The table lists the Poisson's ratio, lattice parameter c and elastic constant C12 of 15 crystals with the wurtzite structure, as calculated with LDA in CP2K 2026.2.

| crystal | Poisson's ratio | c (Å) | C12 (GPa) |
|---|---|---|---|
| CdTe | 0.35 | 7.48 | 37.20 |
| AlSb | 0.26 | 7.09 | 37.65 |
| CdSe | 0.37 | 6.99 | 47.47 |
| SiSn | 0.23 | 6.88 | 39.14 |
| InP | 0.30 | 6.77 | 51.83 |
| GaAs | 0.24 | 6.53 | 47.39 |
| GaP | 0.24 | 6.28 | 56.66 |
| SnC | 0.20 | 5.74 | 82.22 |
| InN | 0.33 | 5.70 | 114.32 |
| GeC | 0.16 | 5.24 | 93.98 |
| GaN | 0.26 | 5.17 | 135.40 |
| MgO | 0.33 | 5.04 | 104.88 |
| SiC | 0.16 | 5.01 | 108.72 |
| AlN | 0.24 | 4.94 | 133.15 |
| BN | 0.12 | 4.18 | 137.30 |

With 137.30 GPa, the elastic constant C12 of BN is the highest in the table. That of CdTe, 37.20 GPa, is the lowest. Crystals with a higher elastic constant C12 tend to have a smaller lattice parameter c. One departure is seen for InN, whose elastic constant C12 of 114.32 GPa is higher than the 104.88 GPa of MgO, while its lattice parameter c of 5.70 Å is larger than the 5.04 Å of MgO.